Computed band gaps for crystals that contain lead

Calculations with G0W0@PBEsol in VASP have now been completed for 13 crystals that contain lead, and the table presents the resulting band gaps. The geometries were not relaxed in the present calculations. They had been relaxed earlier with rev-vdW-DF2. Unlike the other columns, the mean atomic mass was not calculated but derived from the formula.

| crystal | structure | band gap (eV) | mean atomic mass (u) |
|---|---|---|---|
| Pb2Bi2Se5 | P-3m1 | 0.58 | 136.36 |
| ZnPbSeS | P3m1 | 0.69 | 95.90 |
| PbSe | rock salt | 0.70 | 143.09 |
| Sc2Pb2Se5 | P-3m1 | 0.73 | 99.91 |
| SnPbSeS | Pm | 0.78 | 109.24 |
| PbSe | zinc blende | 0.97 | 143.09 |
| GePbO2 | P4mm | 1.50 | 77.96 |
| MgPbI4 | R-3m | 2.14 | 123.18 |
| PbO | Pbcm | 2.61 | 111.60 |
| PbI2 | R-3m | 3.09 | 153.67 |
| PbBr2 | P6_3mc | 3.63 | 122.34 |
| PbBr2 | R-3m | 3.64 | 122.34 |
| PbCl2 | P6_3mc | 4.23 | 92.70 |

The values of band gap are bounded by those of PbCl2 and Pb2Bi2Se5, at 4.23 eV and 0.58 eV respectively. No clear relation between band gap and mean atomic mass is apparent in this table.